Data on formation energies for crystals of four elements

Using SIESTA 5.4.2 with PBE, we calculated the formation energies of 9 crystals of four elements, and the results are collected in the table. Mean atomic mass is not a calculated result but follows from the chemical formula.

```
crystal     structure  mean atomic mass (u)  formation energy (eV/atom)
ZrHfTiN3         P3m1                    60                      -1.921
HfTa3W2N6        Pmm2                    98                      -0.903
MgCdW2O8           P2                    53                      -2.180
YScInN3          P3m1                    48                      -1.275
Na2Au2TeSe       Amm2                   108                      -0.473
Na2BrClO6          Cm                    26                      -0.641
Zr2HfCN2         I4mm                    67                      -1.678
Ta3Nb2VN6         P-6                    72                      -1.320
Ti3VWC5           R3m                    44                      -0.654
```

Na2Au2TeSe has the highest formation energy in the table, at -0.473 eV/atom, and MgCdW2O8 the lowest, at -2.180 eV/atom. Comparing mean atomic mass with formation energy across the entries reveals no clear pattern.

Not all of these crystals need be makeable, and calculations of this kind do not decide that. Some exist only on paper.